## Band gap and maximum atomic spin moment of crystals that contain chlorine

Take 9 crystals that contain chlorine. Their band gap and maximum atomic spin moment, as listed below, were obtained from LDA calculations in CP2K. The structures were relaxed beforehand. That was done with r2SCAN. The mean atomic mass is given by the composition. The calculations do not produce it.

| crystal | structure | mean atomic mass (u) | band gap (eV) | max. spin moment of an atom (μB) |
|---|---|---|---|---|
| RbNiCl3 | P6_3/mmc | 50 | 0.789 | 1.4 |
| CsNiCl3 | P6_3/mmc | 60 | 0.840 | 1.4 |
| Na3CrCl6 | P-31c | 33 | 1.658 | 3.1 |
| Rb2CuBr2Cl2 | Cmce | 66 | 0.352 | 0.4 |
| Ca2FeClO3 | P4/nmm | 31 | 0.000 | 3.7 |
| MnH4BrClO2 | Cm | 23 | 1.917 | 4.8 |
| MnH4Cl2O2 | C2/m | 18 | 1.883 | 4.8 |
| CsRbNi2Cl6 | P-6m2 | 55 | 0.818 | 1.4 |
| RbFeCl3 | P6_3/mmc | 50 | 0.000 | 3.6 |

Look at the 3 crystals that contain oxygen. On average their maximum atomic spin moment is 4.4 μB. For the rest it is 1.9 μB. The mean atomic mass and the maximum atomic spin moment tend to go opposite ways. A higher mean atomic mass usually comes with a smaller maximum atomic spin moment. There can be exceptions. Not every pair follows this. For RbFeCl3, the mean atomic mass is 50 u, above the 33 u of Na3CrCl6. But the maximum atomic spin moment of RbFeCl3 is 3.6 μB, which is larger than the 3.1 μB of Na3CrCl6.